Table of crystals that contain boron with volume per atom and formation energy

The table below lists the volume per atom and formation energy of 20 crystals that contain boron, all calculated with rSCAN in VASP.

```
crystal  structure  volume per atom (Å³)  formation energy (eV/atom)
BN        wurtzite                   5.9                     −1.3616
HfB12        Fm-3m                   7.7                     −0.2075
ZrB12        Fm-3m                   7.7                     −0.2376
ScB12        Fm-3m                   7.8                     −0.2302
ScB3N4       P-43m                   7.8                     −0.7747
BNO4           I-4                   8.0                     −0.8165
InB3N4       P-43m                   8.0                     −0.3104
YB12         Fm-3m                   8.0                     −0.2695
AlBN2         P3m1                   8.2                     −1.1564
TaVB4         Immm                   8.5                     −0.7216
TaMo2B6       R-3m                   8.9                     −0.4349
Ta2MoB6       R-3m                   9.0                     −0.5443
LiBF4        P-43m                   9.4                     −3.1391
B2AsN        P-4m2                   9.5                      0.0268
AlBPN         Pmm2                  11.1                     −0.4331
GaB3P4       P-43m                  13.6                     −0.2745
InB3P4       P-43m                  14.8                     −0.0036
GaBP2        P-4m2                  15.6                     −0.2708
AlBP2        P-4m2                  15.8                     −0.3485
In3BP4       P-43m                  21.5                     −0.1717
```

There is no clear trend linking formation energy and volume per atom among the entries here.